Calculations with PBE+D3(BJ) in Quantum ESPRESSO were made for 7 crystals that contain zinc, and the band gaps obtained from them are listed below. The atomic positions and cells had been relaxed with PBE before the present calculations were made. Unlike the other columns, the mean atomic mass was not calculated but taken from the chemical formula.

| crystal | mean atomic mass (u) | band gap (eV) |
|---|---|---|
| ZnSnN2 (Pna2_1) | 53 | 0.157 |
| ZnAu4 (R-3m) | 171 | 0.000 |
| ZnGaHgSb2 (P2/m) | 116 | 0.000 |
| ZnGeN2 (Pna2_1) | 42 | 1.692 |
| Zn3CdO4 (Pm-3m) | 47 | 0.000 |
| ZnSiN2 (Pna2_1) | 30 | 3.216 |
| Zn5Cd3Se3S5 (Cm) | 66 | 1.075 |

The series ZnSiN2 3.216 eV, ZnGeN2 1.692 eV, ZnSnN2 0.157 eV showed a steady fall of the band gap as one element was replaced by the next one down its group. In most cases, a crystal with a larger band gap than another had a lower mean atomic mass.

One exception was Zn5Cd3Se3S5: its band gap was larger than that of Zn3CdO4 (1.075 eV against 0.000 eV), yet its mean atomic mass, 66 u, was higher than the 47 u of Zn3CdO4. The mean band gap was 1.688 eV for the 3 crystals that contain nitrogen and 0.269 eV for the others.